## Calculated maximum zone-centre phonon frequency without LO shift, minimum optical phonon frequency and mean nearest-neighbour distance for crystals that contain selenium

For each of 16 crystals that contain selenium, the table gives the maximum zone-centre phonon frequency without LO shift, minimum optical phonon frequency and mean nearest-neighbour distance as calculated with PET-OMat-S in UPET 0.3.1.

| crystal | structure | max. phonon at Γ, no LO shift (cm⁻¹) | min. optical phonon at Γ (cm⁻¹) | mean nearest-neighbour distance (Å) |
|---|---|---|---|---|
| ZrSn3Se8 | R-3m | 221 | 30.74 | 2.74 |
| GeSnSe2 | R-3m | 150 | -78.46 | 2.90 |
| MgZn2Se2S | P-3m1 | 285 | -119.33 | 2.65 |
| MgZnSeS | P3m1 | 333 | 69.65 | 2.46 |
| Ge3Sn2Se4S | Cm | 227 | -105.95 | 2.63 |
| TeSeO6 | Pmma | 813 | -295.54 | 1.83 |
| Y2SeO2 | P-3m1 | 443 | 131.85 | 2.43 |
| SnPb2Te2Se | Imm2 | 112 | -29.53 | 3.12 |
| TaFeSe4 | Cmmm | 258 | 12.22 | 2.44 |
| Be3Pb3Se4S2 | P4mm | 705 | -383.79 | 2.35 |
| ZnCd2TeSe2 | P-3m1 | 151 | -38.93 | 2.84 |
| Cd3HgSe2S2 | Pmm2 | 259 | 28.32 | 2.61 |
| Cd3TeSe2 | I4/mmm | 136 | 22.68 | 2.84 |
| SnPb3TeSe2S | Pmm2 | 157 | -61.82 | 3.04 |
| GeSb2Se4 | I-4m2 | 138 | -131.93 | 2.82 |
| ScTlSe2 | R-3m | 252 | 42.64 | 2.88 |

Where the mean nearest-neighbour distance is larger, the maximum zone-centre phonon frequency without LO shift is mostly lower. SnPb3TeSe2S does not follow this: its mean nearest-neighbour distance is larger than that of Cd3TeSe2 (3.04 Å against 2.84 Å), yet its maximum zone-centre phonon frequency without LO shift is higher (157 cm⁻¹ against 136 cm⁻¹). The maximum zone-centre phonon frequency without LO shift is highest for TeSeO6 (813 cm⁻¹) and lowest for SnPb2Te2Se (112 cm⁻¹). Where the table shows a negative frequency, I read it as an imaginary one. It tells me that the structure, as built, is not stable. The calculations here do not establish that each crystal can be made. A few of them exist only on paper.